# Calculated minimum direct gaps for crystals that contain germanium

This table covers minimum direct gaps for 7 crystals that contain germanium. The numbers come from calculations. They were run in VASP with SCAN. The structures came from an earlier relaxation. That relaxation used r2SCAN. One column is not computed: the mean atomic mass. It is taken from the formula.

\begin{tabular}{lrrr}
\hline
crystal & structure & minimum direct gap (eV) & mean atomic mass (u) \\
\hline
SiGe2 & P3m1 & 0.338 & 57.8 \\
Ge2As2Te4S & Cm & 0.361 & 93.1 \\
ZnGeP2 & P-4m2 & 0.567 & 50.0 \\
GeSnO4 & R-3m & 2.718 & 42.6 \\
Tl3GeF7 & P4/mbm & 3.869 & 74.4 \\
GeO2 & P3\_221 & 4.007 & 34.9 \\
SiGeO4 & Pnc2 & 4.079 & 27.5 \\
\hline
\end{tabular}

The minimum direct gap and the mean atomic mass tend to move in opposite directions. A larger minimum direct gap usually comes with a lower mean atomic mass. An exception is Tl3GeF7 compared with ZnGeP2. Its minimum direct gap is larger: 3.869 eV versus 0.567 eV. Its mean atomic mass is higher: 74.4 u versus 50.0 u. The mean minimum direct gap is 3.601 eV for the 3 crystals that contain oxygen. It is 1.284 eV for the remaining ones. Among these crystals, SiGeO4 has the largest minimum direct gap. SiGe2 has the smallest one.